For 18 crystals of space group Amm2, the table gives the density and Debye temperature as calculated with PET-OMAD-S in UPET. The column of mean atomic mass comes from the formula, not from the calculations.

```
crystal        mean atomic mass (u)  density (g/cm³)  elastic Debye temperature (K)
Y2GaSn2Sb                    101.12              6.8                          213.4
Y2GaSn2Bi                    115.66              7.6                          183.0
Al4As3P                       45.46              3.4                          390.4
Al3GaSb3P                     68.37              4.3                          286.3
Y2GaSn2As                     93.31              6.7                          225.4
Ta3Nb2N5                      79.87             12.4                          596.7
GeSn4C3                       72.94              6.5                          352.4
Ca2SnSb                       80.16              4.6                          225.2
ZrNb3CN3                      53.00              8.0                          631.0
Zr5HfAl2N2                    71.66              7.0                          424.6
Zn4Te2SeS                     78.47              5.4                          255.0
Zn2CdHg5Se4S4                105.64              7.0                          178.8
ZnSnAs2                       83.48              5.5                          249.4
Ta3WMo2                      153.10             15.5                          272.1
TiVB2                         30.11              5.2                          921.7
WMoN2                         76.95             12.8                          474.0
CsRbAg4I6                    117.60              5.1                           97.6
Ta2Ru3MoSi3                   93.92             11.0                          438.3
```

In the table, the highest Debye temperature belongs to TiVB2 (921.7 K) and the lowest Debye temperature to CsRbAg4I6 (97.6 K). Where the mean atomic mass is higher, the Debye temperature is mostly lower. Against this tendency, Ta3Nb2N5 has a higher mean atomic mass than Al3GaSb3P (79.87 u and 68.37 u) and still a higher Debye temperature (596.7 K and 286.3 K). The Debye temperature drops at each step along Y2GaSn2As 225.4 K, Y2GaSn2Sb 213.4 K, Y2GaSn2Bi 183.0 K, in which one element moves down its group.